The density, effective electron mass and mean nearest-neighbour distance of 16 crystals that contain copper were calculated with CP2K at the PBE+D3 level and are collected in the table. Note on the columns: the mean atomic mass is taken from the formula, not calculated.

```
crystal	structure	density (g/cm³)	electron mass (mₑ)	mean atomic mass (u)	mean nearest-neighbour distance (Å)
CuCNO	R3m	3.481	0.70	26.39	1.36
CuCSN	R3m	2.975	1.39	30.41	1.48
CuSeCN	R3m	3.570	0.51	42.13	1.52
CuTeCN	R3m	3.829	0.73	54.29	1.58
AlGaCu2O4	P2/m	5.578	0.53	35.97	1.90
NaCuO	P4/mmm	3.841	0.55	34.18	2.04
CuBiO2	P3m1	7.451	0.54	76.13	2.13
Al2CuAgS4	I-4	3.771	0.21	44.20	2.30
LiCuS	P6_3/mmc	3.950	0.17	34.18	2.41
Zn4In2CuAgSe8	Amm2	5.479	0.04	80.90	2.48
LaCuTeS	P2_1/c	6.411	0.27	90.53	2.53
InCuCl4	C2/m	3.771	0.60	53.36	2.54
AlInCu2Te4	I-4	5.590	0.05	97.41	2.62
CuAg3I4	P-43m	5.599	0.16	111.84	2.71
Na2CuAgI4	P-42m	4.111	0.24	90.62	2.76
K5CuSe3	P-62m	2.626	0.25	55.11	2.90
```

On the whole, the mean nearest-neighbour distance is smaller where the effective electron mass is larger. Compare K5CuSe3 and Zn4In2CuAgSe8: 0.25 mₑ against 0.04 mₑ for the effective electron mass, but 2.90 Å against 2.48 Å for the mean nearest-neighbour distance, so the mean nearest-neighbour distance of K5CuSe3 is larger despite its larger effective electron mass.